**Computed density, volume per atom and minimum direct gap of selected crystals of space group C2/m that contain oxygen**

This table collects calculated density, volume per atom and minimum direct gap for 11 crystals of space group C2/m that contain oxygen. The calculations were carried out in SIESTA 5.4.2 with vdW-DF-cx. Unlike the other columns, the mean atomic mass comes straight from the formula rather than from the calculations.

```
crystal    density (g/cm³)  volume per atom (Å³)  mean atomic mass (u)  minimum direct gap (eV)
Li5NbO5                3.2                  9.94                 18.87                      3.1
GaInO3                 6.5                 11.85                 46.51                      1.1
LiNbO3                 4.1                 11.88                 29.57                      3.4
Na2CO3                 2.5                 11.68                 17.66                      4.2
Li5TaO5                4.5                  9.95                 26.88                      3.8
Ga2O3                  5.8                 10.80                 37.49                      2.0
HfSnPb2O6              9.6                 13.91                 80.76                      2.4
Ca2HfSnO6              6.1                 12.87                 47.34                      3.6
In2Ge2O7               5.5                 13.28                 44.26                      1.7
HfCd2SnO6              8.1                 12.64                 61.80                      1.7
Sr2HfSnO6              6.9                 13.63                 56.84                      3.8
```

The density is highest for HfSnPb2O6, at 9.6 g/cm³, and lowest for Na2CO3, at 2.5 g/cm³. On the whole, crystals with a higher density also have a higher mean atomic mass, although the pattern is not perfect. GaInO3 and Ca2HfSnO6 are a case where the tendency fails, since GaInO3 has the higher density (6.5 g/cm³ compared with 6.1 g/cm³) but a mean atomic mass that is lower (46.51 u compared with 47.34 u). Ca2HfSnO6 has heavier atoms than GaInO3, yet it is the less dense crystal. This is because density equals the mean atomic mass divided by the volume per atom, and each atom in Ca2HfSnO6 occupies more room (12.87 Å³ against 11.85 Å³). For the 4 crystals that contain tin, the average density comes to 7.7 g/cm³, against 4.6 g/cm³ for the remaining crystals.